Calculations with PET-OMat-S in UPET provided the Poisson's ratio, shear modulus, longitudinal speed of sound and minimum optical phonon frequency of the 13 crystals that contain sulfur listed here.

```
crystal           Poisson's ratio  shear modulus (GPa)  longitudinal speed of sound (km/s)  min. optical phonon at Γ (cm⁻¹)
LiZr2S4 (C2/m)             0.2389                 27.3                               4.664                              107
KIrS2 (P-3m1)              0.2579                 39.9                               4.549                               94
Mn2TeS (R3m)               0.3871                  6.5                               2.877                               31
GaCuSeS (P3m1)             0.3526                 20.2                               4.319                               52
Nb2Pd3S8 (Pbam)            0.2326                 16.2                               3.210                               27
Mg5TeSe3S (Imm2)           0.3444                 15.3                               4.539                               43
CdCuS2 (P3m1)              0.3925                 14.3                               4.185                               52
Sn4Se3S5 (Cm)              0.2150                 24.3                               3.766                               58
GaAuTeS (Pm)               0.2899                  7.7                               2.052                               25
Hg5TeSeS3 (R3m)            0.3526                 13.6                               2.857                               16
CaTi2S4 (Imma)             0.3147                 30.6                               6.225                               62
Hg2SeS (I-42d)             0.3428                 15.6                               2.971                               22
Be3HgSeS3 (P3m1)           0.2776                 37.4                               5.054                               33
```

Crystals with a higher longitudinal speed of sound mostly have a higher minimum optical phonon frequency as well. The tendency fails for Be3HgSeS3 and Sn4Se3S5. Although Be3HgSeS3 has the higher longitudinal speed of sound, 5.054 km/s against 3.766 km/s, its minimum optical phonon frequency of 33 cm⁻¹ is lower than the 58 cm⁻¹ of Sn4Se3S5. The 3 crystals that contain mercury have a mean minimum optical phonon frequency of 24 cm⁻¹. For the others, the mean is 55 cm⁻¹. Calculations of this kind cannot tell whether each of these crystals can be prepared, and some of them exist only on paper.